# Table of elastic constant C13, elastic constant C12 and density for crystals that contain tungsten

For 9 crystals that contain tungsten, the elastic constant C13, elastic constant C12 and density given below were calculated with PET-MAD-S 1.6 using UPET. The mean atomic mass is not a calculated result but follows directly from the chemical formula.

| crystal | structure | mean atomic mass (u) | C13 (GPa) | C12 (GPa) | density (g/cm³) |
|---|---|---|---|---|---|
| InWAs3 | R-3c | 105 | 70.6 | 143.67 | 8.0 |
| HfW2N3 | P-3m1 | 98 | 132.1 | 276.46 | 15.3 |
| WMoC | R3m | 97 | 232.1 | 198.75 | 13.2 |
| W2MoN3 | P-62c | 84 | 228.7 | 202.09 | 13.9 |
| TiWN | P31m | 82 | 195.4 | 169.38 | 11.3 |
| Cs4WSnCl12 | P4/mmm | 70 | 8.3 | 4.34 | 3.8 |
| TiW2Si5Ge | I4mm | 70 | 77.1 | 127.80 | 8.4 |
| TaAl6W | P4/mmm | 66 | 52.7 | 133.87 | 7.2 |
| Li6WSiS8 | P-42m | 32 | 2.6 | 2.03 | 2.0 |

A higher elastic constant C13 tends to go with a higher density, although not in every case. Take WMoC and HfW2N3. The elastic constant C13 of WMoC is higher, 232.1 GPa against 132.1 GPa, but its density, 13.2 g/cm³, is lower than that of HfW2N3, 15.3 g/cm³. The elastic constant C13 ranges from 2.6 GPa for Li6WSiS8 to 232.1 GPa for WMoC.

Whether all of these crystals can be prepared is not shown by such calculations, and several exist only in theory.